### Band gap and density of crystals of space group Cm that contain phosphorus

The table below collects the band gap and density for 14 crystals of space group Cm that contain phosphorus, computed with PBE+D3 in CP2K. Mean atomic mass is different: there is no calculation behind it, just the chemical formula.

```
crystal        band gap (eV)  mean atomic mass (u)  density (g/cm³)
GaIn4Sb3AsP             0.00                   100              5.3
GaIn4Sb3P2              0.00                    96              5.2
Ga6Sb5P                 0.00                    88              5.2
In2AsP                  0.00                    84              5.1
Al2GaInSb2AsP           0.48                    73              4.5
Ga4SbAs2P               0.00                    73              5.0
AlIn2AsP2               0.65                    66              4.4
Al4In8SbAsP10           0.56                    64              4.2
Cd2SbPS6                1.13                    57              4.0
Al2InAsP2               1.34                    51              3.7
AlGa3AsP3               1.35                    50              3.9
Al4As3P                 1.45                    45              3.4
Al3AsP2                 1.46                    36              2.8
AlBP2                   0.64                    25              2.6
```

Broadly, crystals with a larger band gap have a lower density, though not every pair follows this. Take AlGa3AsP3 and AlBP2, though. The band gap of AlGa3AsP3 is larger, 1.35 eV to 0.64 eV, but its density, at 3.9 g/cm³, is higher than the 2.6 g/cm³ of AlBP2. If we take just the 8 crystals that contain aluminium, their band gap averages 0.99 eV, against 0.19 eV for the other crystals.